### Results for crystals of the Cu3Au type, heat capacity at 300 K, entropy at 298 K and volume per atom

The table below lists the heat capacity at 300 K, entropy at 298 K and volume per atom of 10 crystals of the Cu3Au type, all calculated with PET-OMAD-S in UPET 0.3.1.

```
crystal  isobaric heat capacity at 300 K (J/(K·mol of atoms))  entropy at 298 K (J/(K·mol of atoms))  volume per atom (Å³)
Au3Pt                                                      25                                   44.9                  16.4
CuAu3                                                      26                                   44.4                  15.6
Ag3Pt                                                      25                                   40.1                  16.1
HfZn3                                                      24                                   39.3                  15.8
Cu3Pt                                                      24                                   34.9                  12.3
Pd3Ru                                                      24                                   33.4                  14.2
TaRu3                                                      24                                   33.3                  14.3
Cu3Pd                                                      24                                   33.3                  12.2
NiMo3                                                      24                                   33.0                  14.0
VRh3                                                       24                                   29.6                  13.2
```

- The volume per atom is largest for Au3Pt, at 16.4 Å³, and smallest for Cu3Pd, at 12.2 Å³.
- On the whole, a larger volume per atom goes along with a higher entropy at 298 K in this set.
- The trend breaks for TaRu3 relative to Cu3Pt, where a larger volume per atom (14.3 Å³ rather than 12.3 Å³) comes with an entropy at 298 K that is lower, namely 33.3 J/(K·mol of atoms) rather than 34.9 J/(K·mol of atoms).
- The 3 crystals that contain copper have a mean volume per atom of 13.4 Å³, against 14.9 Å³ for the rest.
- The volume per atom increases monotonically through Cu3Pt 12.3 Å³, Ag3Pt 16.1 Å³, Au3Pt 16.4 Å³, which differ only by one element moving down its group.